This entry covers 8 crystals that contain calcium. Their effective electron mass, effective hole mass and minimum direct gap come from SCAN calculations run in VASP 6.6.1. The crystal structures were relaxed with PBE before these calculations. Unlike the other columns, the mean atomic mass is not computed but simply read off from the formula.

<table>
<tr><th>crystal</th><th>structure</th><th>electron mass (mₑ)</th><th>mean atomic mass (u)</th><th>hole mass (mₑ)</th><th>minimum direct gap (eV)</th></tr>
<tr><td>Cs5SrCaP3</td><td>I-4m2</td><td>0.44</td><td>88.5</td><td>0.8</td><td>0.452</td></tr>
<tr><td>Ca2Mg4Bi3As</td><td>Cm</td><td>0.07</td><td>87.9</td><td>0.1</td><td>0.669</td></tr>
<tr><td>Ca2Bi2O5</td><td>P2_1/c</td><td>0.87</td><td>64.2</td><td>0.9</td><td>2.222</td></tr>
<tr><td>Ca2ZrHfO6</td><td>R3m</td><td>0.47</td><td>44.6</td><td>1.5</td><td>4.214</td></tr>
<tr><td>SrCaZr2O6</td><td>Cmmm</td><td>0.56</td><td>40.6</td><td>1.3</td><td>3.883</td></tr>
<tr><td>Ca3Zr2O7</td><td>I4/mmm</td><td>0.56</td><td>34.6</td><td>1.4</td><td>3.950</td></tr>
<tr><td>CaMgSO</td><td>Pmmm</td><td>0.29</td><td>28.1</td><td>0.9</td><td>1.015</td></tr>
<tr><td>CaMgH4</td><td>P2_1/m</td><td>0.79</td><td>11.4</td><td>1.0</td><td>3.600</td></tr>
</table>

- A larger minimum direct gap tends to come with a larger effective hole mass in this table.
- Ca2Mg4Bi3As does not fit this tendency. Its minimum direct gap is larger than that of Cs5SrCaP3 (0.669 eV against 0.452 eV), yet its effective hole mass is smaller (0.1 mₑ against 0.8 mₑ).
- The 3 crystals that contain zirconium have a mean effective hole mass of 1.4 mₑ, the others one of 0.7 mₑ.